A table of elastic constant C13, bulk modulus and Debye temperature for crystals of space group P4/mmm

Here we look at 6 crystals of space group P4/mmm. Their elastic constant C13, bulk modulus and Debye temperature, as listed below, are results of calculations with SevenNet-0, performed in SevenNet 0.13.0. The mean atomic mass given in the table is not a result of the calculations. It follows directly from the chemical formula.

| crystal | C13 (GPa) | mean atomic mass (u) | bulk modulus (GPa) | elastic Debye temperature (K) |
|---|---|---|---|---|
| Ba2TaAlO6 | 96.9 | 57.9 | 149.0 | 508.39 |
| Ba2Ca2Zn3HgO8 | 25.4 | 55.0 | 76.4 | 324.04 |
| BaSrRu2O6 | 113.8 | 52.3 | 141.6 | 395.97 |
| La3Al2FeO9 | 120.7 | 44.7 | 181.9 | 572.82 |
| BaNaNb2O6 | 91.8 | 44.2 | 168.9 | 547.83 |
| LiNiO2 | 86.7 | 24.4 | 144.5 | 589.64 |

Of the crystals in the table, La3Al2FeO9 has the highest bulk modulus, 181.9 GPa, and Ba2Ca2Zn3HgO8 has the lowest, 76.4 GPa. The table suggests a connection between bulk modulus and Debye temperature. Crystals with a higher bulk modulus usually show a higher Debye temperature as well. The trend does not hold for BaNaNb2O6 and LiNiO2. Although the bulk modulus of BaNaNb2O6 is higher (168.9 GPa compared with 144.5 GPa), its Debye temperature of 547.83 K is lower than the 589.64 K of LiNiO2.